**Density of states near the Fermi level, work function and surface energy in films that contain nickel**

This entry lists 11 films that contain nickel together with their density of states near the Fermi level, work function and surface energy, which I obtained from PBEsol calculations in GPAW.

| crystal | crystal structure | film | DOS within 0.2 eV of the Fermi level (states/eV per atom) | work function (eV) | surface energy (J/m²) |
|---|---|---|---|---|---|
| CoNiB2(100) | Pmn2_1 | 8.9 Å | 0.558 | 5.359 | 3.13 |
| NiSi(001) | Pnma | 11.1 Å | 0.377 | 4.496 | 2.17 |
| AlNi(100) | C2/m | 5.3 Å | 0.707 | 4.535 | 2.13 |
| NiPdGe(100) | P4/nmm | 7.2 Å | 0.442 | 4.713 | 1.78 |
| Al3NiCu(11-20) | P3m1 | 4.1 Å | 0.480 | 4.691 | 1.58 |
| CoNiSi2Ge2(11-20) | R-3m | 7.7 Å | 0.436 | 4.925 | 1.43 |
| NiGe(11-20) | R-3m | 5.6 Å | 0.610 | 4.585 | 1.06 |
| Mg4Ni3(001) | C2/m | 10.7 Å | 0.697 | 3.343 | 0.95 |
| GaNi2Bi(010) | Pmc2_1 | 6.0 Å | 0.640 | 3.954 | 0.69 |
| BaNiS2(100) | P4/nmm | 4.3 Å | 0.894 | 4.035 | 0.68 |
| FeNiF4(010) | Cmmm | 6.7 Å | 0.910 | 5.459 | 0.38 |

As a rule, a higher density of states near the Fermi level goes with a lower surface energy in this table. CoNiB2(100) does not fit this: its density of states near the Fermi level is higher than that of CoNiSi2Ge2(11-20) (0.558 states/eV per atom against 0.436 states/eV per atom), yet its surface energy is higher (3.13 J/m² against 1.43 J/m²). FeNiF4(010) has the highest density of states near the Fermi level in the table, 0.910 states/eV per atom, and NiSi(001) the lowest, 0.377 states/eV per atom.